**Iron-doped crystals: distance to the site's neighbours and change in volume per atom**

Below are 14 iron-doped crystals with their distance to the site's neighbours and change in volume per atom. I computed every value in VASP at the PBE level.

```
crystal     crystal structure                      defect  mean distance to neighbours (Å)  change in volume (%)
LiTi2O4                spinel  Fe-doped, cell of 28 atoms                            1.995                   0.9
CoCO3                    R-3c  Fe-doped, cell of 40 atoms                            2.122                   0.4
MgZn3Cd2O6               P3m1  Fe-doped, cell of 36 atoms                            1.960                   0.3
AlCoIr2                 P-3m1  Fe-doped, cell of 32 atoms                            2.695                   0.2
Al4Co3Rh                Im-3m  Fe-doped, cell of 32 atoms                            2.499                   0.1
Al3As2P                  P3m1  Fe-doped, cell of 24 atoms                            2.401                  −0.5
Ba2SrTi3O9                 Cm  Fe-doped, cell of 30 atoms                            1.867                  −0.5
NbAl10Mo                 P312  Fe-doped, cell of 36 atoms                            2.792                  −0.7
AlGa5As5P                  Pm  Fe-doped, cell of 24 atoms                            2.382                  −1.0
Cu2Pt                   P-3m1  Fe-doped, cell of 27 atoms                            2.661                  −1.0
Al4Cu                  I4/mmm  Fe-doped, cell of 25 atoms                            2.634                  −1.1
Hf2Al3Cu                 R-3m  Fe-doped, cell of 24 atoms                            2.554                  −1.3
CaLa2RuO6                 R-3  Fe-doped, cell of 40 atoms                            1.944                  −1.5
SnO2                 P4_2/mnm  Fe-doped, cell of 24 atoms                            1.956                  −2.8
```

In this table Fe-doped LiTi2O4 reaches the largest change in volume per atom, 0.9 %, while Fe-doped SnO2 has the smallest change in volume per atom, −2.8 %. The distance to the site's neighbours and the change in volume per atom do not follow each other in any clear way here. With distance to the site's neighbours values of 1.960 Å and 1.944 Å, Fe-doped MgZn3Cd2O6 and Fe-doped CaLa2RuO6 are almost alike in this respect. Their change in volume per atom values, 0.3 % and −1.5 %, are not.